# The ionisation energy, electron affinity and minimum direct gap of films that contain antimony

We look at the ionisation energy, electron affinity and minimum direct gap of 11 films that contain antimony. The numbers are calculated, not measured. The method is PBE+D3(BJ), and the program is GPAW 26.7.0. The geometries come from an earlier relaxation with PBE.

| crystal | crystal structure | film | ionisation energy (eV) | electron affinity (eV) | minimum direct gap (eV) |
|---|---|---|---|---|---|
| BiSbSe3(100) | Pnma | 5.8 Å | 5.2 | 4.246 | 1.24 |
| AlGa2SbAs2(11-20) | P3m1 | 6.3 Å | 4.9 | 4.597 | 0.39 |
| Sb4Te3Se3(010) | C2/m | 4.2 Å | 4.9 | 3.364 | 1.59 |
| AlSb(110) | zinc blende | 13.2 Å | 4.8 | 4.122 | 1.29 |
| GaInSbP(11-20) | R3m | 8.6 Å | 4.8 | 3.948 | 0.87 |
| AlGaSbAs(11-20) | P3m1 | 10.6 Å | 4.7 | 3.761 | 0.98 |
| Al2Ga2BiSb2As(11-20) | – | 9 Å, As at the surface | 4.7 | 4.017 | 0.70 |
| BiSb3Te3Se3(010) | Cm | 4.2 Å | 4.7 | 3.164 | 1.62 |
| AlGaBiSb(11-20) | – | 9 Å, Bi at the surface | 4.4 | 3.847 | 0.75 |
| Li2AgSb(100) | Cmcm | 8.1 Å | 3.4 | 2.931 | 0.52 |
| BaCdSbF(100) | P4/nmm | 7.0 Å | 3.2 | 2.745 | 0.53 |

The range of the ionisation energy runs from 3.2 eV for BaCdSbF(100) to 5.2 eV for BiSbSe3(100). Crystals with a larger electron affinity mostly have a higher ionisation energy as well. This is a tendency, not a strict rule. One exception is Al2Ga2BiSb2As(11-20) against Sb4Te3Se3(010). Al2Ga2BiSb2As(11-20) has the larger electron affinity (4.017 eV against 3.364 eV). Yet its ionisation energy is lower: 4.7 eV against 4.9 eV. AlGaBiSb(11-20) and BiSb3Te3Se3(010) give another counterexample. Here AlGaBiSb(11-20) has a larger electron affinity than BiSb3Te3Se3(010), at 3.847 eV versus 3.164 eV. But the ionisation energy of AlGaBiSb(11-20) is lower, at 4.4 eV versus 4.7 eV. Consider the 3 crystals that contain selenium. Their ionisation energy averages 4.9 eV. For all other crystals, the average is 4.4 eV.